**Calculated values for crystals that contain titanium, effective electron mass and mean nearest-neighbour distance**

Using LDA in VASP, we computed the effective electron mass and mean nearest-neighbour distance of 7 crystals that contain titanium. The table summarizes what came out.

\begin{tabular}{lrrr}
\hline
crystal & structure & electron mass (mₑ) & mean nearest-neighbour distance (Å) \\
\hline
ZrTi3O8 & Cmmm & 0.9 & 1.95 \\
TiMn2SnO6 & R3 & 1.4 & 1.97 \\
CaTiO3 & Pnma & 0.7 & 2.01 \\
MgTiBi2O6 & R3 & 0.9 & 2.02 \\
SrTi2PbO6 & P4/mmm & 0.6 & 2.09 \\
BaSrTiSnO6 & P4/mmm & 0.6 & 2.13 \\
Ba2TiSnO6 & P4/mmm & 0.4 & 2.15 \\
\hline
\end{tabular}

In most rows, a larger mean nearest-neighbour distance is paired with a smaller effective electron mass. Treat this as a tendency, not a rule. A counterexample: TiMn2SnO6 (mean nearest-neighbour distance 1.97 Å, effective electron mass 1.4 mₑ) and ZrTi3O8 (mean nearest-neighbour distance 1.95 Å, effective electron mass 0.9 mₑ). The mean nearest-neighbour distance of TiMn2SnO6 is larger, yet its effective electron mass is larger.